**Calculated density of states near the Fermi level, defect formation energy and maximum shift of a host atom of point defects in crystals that contain tantalum**

For 11 point defects in crystals that contain tantalum we calculated the density of states near the Fermi level, defect formation energy and maximum shift of a host atom with r2SCAN, running VASP, and the results are summarised below.

| crystal | crystal structure | defect | DOS within 0.4 eV of the Fermi level (states/eV per atom) | defect formation energy (eV) | max. shift of a host atom (Å) |
|---|---|---|---|---|---|
| Ta | bcc | Ta interstitial, cell of 33 atoms | 0.998 | 6.85 | 0.596 |
| Zr2TaC | P6_3/mmc | Zr vacancy, cell of 31 atoms | 0.681 | 4.58 | 0.180 |
| Ta2VC3 | P-3m1 | Ta vacancy, cell of 23 atoms | 0.319 | 4.05 | 0.147 |
| TaW2C3 | P-6m2 | W vacancy, cell of 23 atoms | 0.352 | 6.01 | 0.127 |
| TaNbVC3 | P3m1 | V vacancy, cell of 23 atoms | 0.314 | 4.42 | 0.120 |
| TiTaAl6 | P4/mmm | Ti vacancy, cell of 31 atoms | 0.289 | 2.88 | 0.113 |
| Hf2TaC3 | Immm | C vacancy (site 1 of 2), cell of 29 atoms | 0.208 | 1.46 | 0.104 |
| TaB2 | P6/mmm | H interstitial, cell of 25 atoms | 0.297 | 2.74 | 0.083 |
| TaNbC2 | R-3m | C vacancy (next to 6 Nb), cell of 31 atoms | 0.339 | 0.47 | 0.070 |
| ZrTa4C5 | R-3m | C vacancy (site 3 of 3), cell of 39 atoms | 0.293 | 0.71 | 0.044 |
| TaNbN | P31m | N vacancy (site 1 of 2), cell of 26 atoms | 0.477 | 3.64 | 0.022 |

Crystals with a larger maximum shift of a host atom tend to have a higher defect formation energy as well. One exception is the C vacancy in Hf2TaC3, whose maximum shift of a host atom of 0.104 Å is larger than the 0.022 Å of the N vacancy in TaNbN, whilst its defect formation energy, 1.46 eV, is lower than 3.64 eV. The Ta interstitial in Ta has the largest maximum shift of a host atom in the table (0.596 Å), and the N vacancy in TaNbN the smallest maximum shift of a host atom (0.022 Å).

Defect energies refer to neutral defects, with atoms exchanged with the pure elements.